**Crystals that contain copper, linear thermal expansion coefficient at 300 K, Young's modulus and elastic constant C11**

Listed below are linear thermal expansion coefficient at 300 K, Young's modulus and elastic constant C11 of 17 crystals that contain copper. All values were calculated with PET-OMAD-S using UPET.

| crystal | linear thermal expansion at 300 K (×10⁻⁶/K) | Young's modulus (GPa) | C11 (GPa) |
|---|---|---|---|
| TlCu2S2 (I4/mmm) | 25.1 | 50.79 | 89.24 |
| Cu2HgSiTe4 (I-42m) | 7.1 | 51.33 | 70.59 |
| ZnCu2GeTe4 (I-42m) | 8.8 | 58.07 | 72.65 |
| BaCu2Se2 (I4/mmm) | 29.4 | 62.88 | 107.03 |
| GaCuSe2 (I-42d) | 8.2 | 72.47 | 88.81 |
| BaCuSF (P4/nmm) | 19.0 | 79.91 | 112.32 |
| AlCuS2 (I-42d) | 6.4 | 87.79 | 113.24 |
| TiAlCu (P3m1) | 17.5 | 89.38 | 167.95 |
| ScGaCu2 (Heusler) | 18.2 | 95.43 | 131.60 |
| LuInCu2 (Heusler) | 18.2 | 97.57 | 126.87 |
| Li2CuGe (F-43m) | 22.6 | 99.97 | 89.04 |
| ZrAlCu2 (Heusler) | 13.0 | 105.47 | 160.73 |
| NiCuSn (I4/mmm) | 14.0 | 126.00 | 163.76 |
| LiCu2Si (Heusler) | 19.8 | 129.78 | 132.36 |
| ScCuSn (half-Heusler) | 13.3 | 132.13 | 151.89 |
| BeCu (CsCl type) | 14.8 | 175.42 | 173.89 |
| TaCu2Ir (P4/mmm) | 17.2 | 192.16 | 332.62 |

Of all entries, BaCu2Se2 has the largest linear thermal expansion coefficient at 300 K (29.4 ×10⁻⁶/K) and AlCuS2 the smallest (6.4 ×10⁻⁶/K). Linear thermal expansion coefficient at 300 K and elastic constant C11 show no clear relation in this table. TiAlCu and TaCu2Ir match in linear thermal expansion coefficient at 300 K (17.5 ×10⁻⁶/K against 17.2 ×10⁻⁶/K) but not in elastic constant C11 (167.95 GPa against 332.62 GPa).